Calculations with PBE in the unnamed plane-wave code were carried out for 16 crystals that contain germanium, and the resulting elastic constant C13, volume per atom, shear modulus and maximum zone-centre phonon frequency without LO shift are collected in the table.

| crystal | structure | C13 (GPa) | volume per atom (Å³) | shear modulus (GPa) | max. phonon at Γ, no LO shift (cm⁻¹) |
|---|---|---|---|---|---|
| GeSnC6 | P-42m | 121.51 | 9.58 | 166 | 965 |
| Ge3N4 | P6_3/m | 84.08 | 12.73 | 79 | 867 |
| Zn4SiGeO8 | I-4 | 104.63 | 12.16 | 42 | 850 |
| ZnIn2GeO6 | P-6m2 | 95.27 | 12.48 | 40 | 708 |
| BaSrGe2O6 | P4/mmm | 94.06 | 11.96 | 109 | 633 |
| GeSnO3 | R32 | 89.69 | 12.93 | 30 | 583 |
| GeSn3C2 | I-4m2 | 59.87 | 20.33 | 45 | 518 |
| Si14GeSn | P-42m | 52.76 | 21.44 | 57 | 482 |
| Si9Ge5 | R3m | 31.78 | 21.52 | 58 | 482 |
| Ge3P4 | P6_3/m | 33.51 | 24.19 | 18 | 387 |
| Ge4SeS7 | R3m | 22.79 | 20.65 | 30 | 339 |
| GaAuGeSe4 | I-4 | 25.89 | 25.89 | 19 | 257 |
| Ge3TeS2 | P-3m1 | 36.05 | 22.31 | 44 | 234 |
| Ge2SeS | R-3m | 38.63 | 21.35 | 46 | 191 |
| GePb2 | I-4m2 | 27.32 | 36.85 | 10 | 166 |
| La2Ge | P6_3/mmc | 30.60 | 28.51 | 16 | 148 |

The lowest shear modulus is obtained for GePb2 (10 GPa) and the highest shear modulus for GeSnC6 (166 GPa). A larger volume per atom mostly goes together with a lower shear modulus in this table. Exceptions exist, such as Si9Ge5 compared with ZnIn2GeO6. The volume per atom of Si9Ge5 (21.52 Å³) is larger than that of ZnIn2GeO6 (12.48 Å³), but its shear modulus (58 GPa) is higher than 40 GPa. A further exception is found for Si14GeSn and Zn4SiGeO8: Si14GeSn has the larger volume per atom of the two (21.44 Å³ against 12.16 Å³), yet its shear modulus is higher (57 GPa against 42 GPa). Similar volume per atom does not mean similar shear modulus here: Zn4SiGeO8 and BaSrGe2O6 are at 12.16 Å³ and 11.96 Å³ in volume per atom, but at 42 GPa and 109 GPa in shear modulus.

As PBE typically overestimates volumes slightly, the calculated densities are expected to be slightly too low.